Calculated defect formation energy, maximum gap near the Fermi level and maximum atomic spin moment for point defects in crystals that contain hydrogen

We calculated defect formation energy, maximum gap near the Fermi level and maximum atomic spin moment for 9 point defects in crystals that contain hydrogen with PBEsol in Quantum ESPRESSO, and the results are collected in the table below.

| crystal | crystal structure | defect | defect formation energy (eV) | max. gap near the Fermi level (eV) | max. spin moment of an atom (μB) |
|---|---|---|---|---|---|
| CsHF2 | I4/mcm | Cs vacancy, cell of 31 atoms | 6.571 | 6.797 | 0.04 |
| NaBH4 | P4_2/nmc | Na vacancy, cell of 23 atoms | 4.276 | 3.965 | 0.06 |
| NaAl3H6Se2O14 | R-3m | H vacancy, cell of 25 atoms | 3.218 | 2.685 | 0.61 |
| NaHO | Pbcm | H vacancy, cell of 23 atoms | 2.942 | 2.909 | 0.67 |
| NaH | I4/mmm | H interstitial, +0.5% biaxial strain in the (001) plane, cell of 33 atoms | 1.823 | 2.063 | 0.06 |
| LiHS | Pmc2_1 | H vacancy (site 2 of 2), cell of 23 atoms | 1.697 | 2.905 | 0.17 |
| KH2Br3O | Pc | Br vacancy (site 3 of 3), cell of 27 atoms | 1.168 | 1.900 | 0.29 |
| CrH12IN4Cl2 | C2/m | I-on-Cl antisite, cell of 40 atoms | 1.093 | 1.989 | 2.45 |
| KH | rock salt | H vacancy, cell of 31 atoms | 1.057 | 2.227 | 0.01 |

For maximum gap near the Fermi level, the range runs from 1.900 eV for the Br vacancy in KH2Br3O up to 6.797 eV for the Cs vacancy in CsHF2. Sorting by maximum gap near the Fermi level mostly sorts by defect formation energy as well: crystals with a larger maximum gap near the Fermi level generally show a higher defect formation energy. Compare the H vacancy in KH with the Br vacancy in KH2Br3O: the H vacancy in KH has the larger maximum gap near the Fermi level, 2.227 eV against 1.900 eV, and still its defect formation energy is lower, 1.057 eV against 1.168 eV.